# Table of work function and maximum atomic spin moment for films that contain iron

I calculated the work function and maximum atomic spin moment for 12 films that contain iron with PBE, using GPAW, and list the results below. All structures used here had first been relaxed with PBEsol.

| crystal | crystal structure | film | work function (eV) | max. spin moment of an atom (μB) |
|---|---|---|---|---|
| Fe3B10P2(010) | – | 8 Å, P at the surface | 5.17 | 0.856 |
| FeNiPt2(110) | – | 8 Å, Ni at the surface | 5.03 | 3.012 |
| FePd3(111) | Cu3Au type | 8.8 Å | 4.97 | 3.210 |
| FeRh(110) | – | 8 Å, Fe at the surface | 4.79 | 3.137 |
| Fe2As(100) | P4/nmm | 8.9 Å | 4.57 | 2.527 |
| AlFeCo2(110) | Heusler | 4.0 Å | 4.27 | 2.558 |
| Mn3FeAs2(100) | – | 7 Å, Fe at the surface | 4.26 | 3.200 |
| MnGaFeBi(100) | Pmn2_1 | 8.2 Å | 4.21 | 3.290 |
| FeCoB(110) | Fmmm | 5.3 Å | 4.10 | 2.607 |
| MgFeCuMo(110) | P4mm | 7.5 Å | 3.95 | 2.640 |
| Fe3Co(010) | Cmmm | 4.0 Å | 3.71 | 2.625 |
| FeCo(100) | Cmmm | 8.3 Å | 3.42 | 2.804 |

There is no evident tendency linking work function and maximum atomic spin moment among these entries.